# Calculated minimum direct gap, ionisation energy and electron affinity for films that contain gallium

The values in this table were calculated, not taken from elsewhere: minimum direct gap, ionisation energy and electron affinity for 7 films that contain gallium, from SCAN runs in GPAW 26.7.0. Before these runs, the structures had already been relaxed with r2SCAN.

```
crystal           crystal structure    film  minimum direct gap (eV)  ionisation energy (eV)  electron affinity (eV)
AlGaBAs3(11-20)                P3m1   9.6 Å                     1.09                     5.2                     4.4
GaAs(001)                      Pa-3  10.6 Å                     0.80                     5.0                     4.2
Al2GaAsP2(11-20)               P3m1   7.8 Å                     1.77                     5.8                     4.2
AlGaInAs3(010)                 Imm2  10.3 Å                     1.29                     5.2                     4.2
GaSb(110)               zinc blende  11.0 Å                     0.77                     4.6                     4.1
Al2GaAs3(010)                  Imm2  18.3 Å                     1.85                     5.4                     4.1
Ga3As2P(010)                   Imm2  11.8 Å                     1.62                     5.2                     4.0
```

Crystals with a larger minimum direct gap mostly had a higher ionisation energy as well. Al2GaAs3(010) and Al2GaAsP2(11-20) did not fit this. The minimum direct gap of Al2GaAs3(010) was larger (1.85 eV against 1.77 eV), but its ionisation energy was lower, 5.4 eV against 5.8 eV. For the 4 crystals that contain aluminium, the ionisation energy averaged 5.4 eV, compared with 4.9 eV for the remaining ones.